Films with (11-20) faces: work function and maximum atomic spin moment

For 8 films with (11-20) faces, this entry gives work function and maximum atomic spin moment as obtained from PBEsol calculations in GPAW. Structural relaxation preceded these calculations and was done with PBE.

| crystal | crystal structure | film | work function (eV) | max. spin moment of an atom (μB) |
|---|---|---|---|---|
| CoPt(11-20) | R-3m | 6.8 Å | 4.90 | 2.021 |
| MnTe(11-20) | NiAs type | 8.4 Å | 4.66 | 3.882 |
| CoRh(11-20) | WC type | 6.6 Å | 4.54 | 2.043 |
| MgFeB4(11-20) | P6/mmm | 9.0 Å | 4.32 | 1.860 |
| FeCo(11-20) | WC type | 8.7 Å | 4.21 | 2.898 |
| AlCo(11-20) | R-3m | 8.1 Å | 4.19 | 1.116 |
| Ta5V2N7(11-20) | – | 10 Å, V at the surface | 4.15 | 1.162 |
| CoCu(11-20) | WC type | 7.5 Å | 3.95 | 1.834 |

The maximum atomic spin moment ranges from 1.116 μB for AlCo(11-20) to 3.882 μB for MnTe(11-20). In most cases, a crystal whose maximum atomic spin moment is larger also has a larger work function. Against the trend, FeCo(11-20) combines a larger maximum atomic spin moment than CoPt(11-20) (2.898 μB versus 2.021 μB) with a smaller work function (4.21 eV versus 4.90 eV).